For 16 crystals that contain oxygen, the densities were calculated with PBE using CP2K, and the results are collected in the table. The column for mean atomic mass was filled in from the formulas, not from the calculations.

| crystal | density (g/cm³) | mean atomic mass (u) |
|---|---|---|
| Na2CO3 (C2/m) | 2.4 | 18 |
| MgO2 (Pa-3) | 3.1 | 19 |
| Ca3P2O8 (R-3m) | 3.3 | 24 |
| Ca2As2O7 (C2/m) | 3.4 | 31 |
| GeO2 (rutile) | 5.8 | 35 |
| AlGaCu2O4 (P2/m) | 5.5 | 36 |
| Sr2TiO4 (I4/mmm) | 4.8 | 41 |
| Hf2TiSiO8 (I-4m2) | 6.7 | 47 |
| CaZrSeO2 (Amm2) | 4.3 | 48 |
| TaGaO4 (Cmc2_1) | 6.8 | 52 |
| Ba3SrZr4O12 (Pm) | 5.8 | 53 |
| NaLaHf2O6 (Fm-3m) | 7.5 | 61 |
| ZrTa2HgO8 (Cm) | 7.9 | 65 |
| HfCdO3 (Pnma) | 8.9 | 68 |
| BaSrPb2O6 (Imm2) | 7.6 | 74 |
| WSeO2 (P4/mmm) | 6.7 | 74 |

The mean atomic mass and the density mostly rose together: crystals with a higher mean atomic mass generally showed a higher density. CaZrSeO2 did not follow this tendency. Its mean atomic mass was higher than that of GeO2 (48 u against 35 u), yet its density was lower, at 4.3 g/cm³ against 5.8 g/cm³. Since density is mean atomic mass over volume per atom, the larger volume per atom of CaZrSeO2 (18.756 Å³, compared with 9.916 Å³ for GeO2) made it the less dense of the two despite its heavier atoms. The highest density in the table was found for HfCdO3 (8.9 g/cm³), the lowest density for Na2CO3 (2.4 g/cm³). PBE usually gives volumes slightly larger than measured, and so densities slightly too low. Whether all of these crystals can be made was not settled by these calculations. Some of them exist only on paper.